### Maximum atomic spin moment and gap between filled and empty levels for a set of point defects in crystals that contain tantalum

For 10 point defects in crystals that contain tantalum, the table gives maximum atomic spin moment and gap between filled and empty levels as calculated with LAK in VASP. The structures were relaxed beforehand with PBE.

| crystal | crystal structure | defect | max. spin moment of an atom (μB) | gap between filled and empty levels (eV) |
|---|---|---|---|---|
| LiTaNbAgO6 | C2 | Nb interstitial, cell of 31 atoms | 0.646 | 0.6 |
| Sr2TaAlO6 | Fm-3m | Sr-on-Ta antisite, cell of 40 atoms | 0.284 | 0.0 |
| NaTa2AgS6 | C2/m | W-doped, cell of 30 atoms | 0.755 | 0.2 |
| Ta3VO10 | Amm2 | Ta vacancy (site 3 of 3), cell of 27 atoms | 0.975 | 0.0 |
| LuYTa2O8 | C2 | Lu-on-Ta antisite (site 1 of 2), cell of 24 atoms | 0.527 | 0.4 |
| Li2TaNbO6 | R3 | Hg-doped, cell of 40 atoms | 0.228 | 0.0 |
| LaTaO4 | P2_1/c | Ta vacancy, cell of 23 atoms | 0.376 | 1.2 |
| TaNbO5 | C2/m | O vacancy (site 3 of 4), cell of 27 atoms | 0.553 | 0.0 |
| KLiTa2O6 | Pmm2 | Ta vacancy, cell of 29 atoms | 0.450 | 0.9 |
| Lu2TaNbO8 | P2 | Cu interstitial, cell of 25 atoms | 0.725 | 0.4 |

In this table, maximum atomic spin moment and gap between filled and empty levels show no clear relation.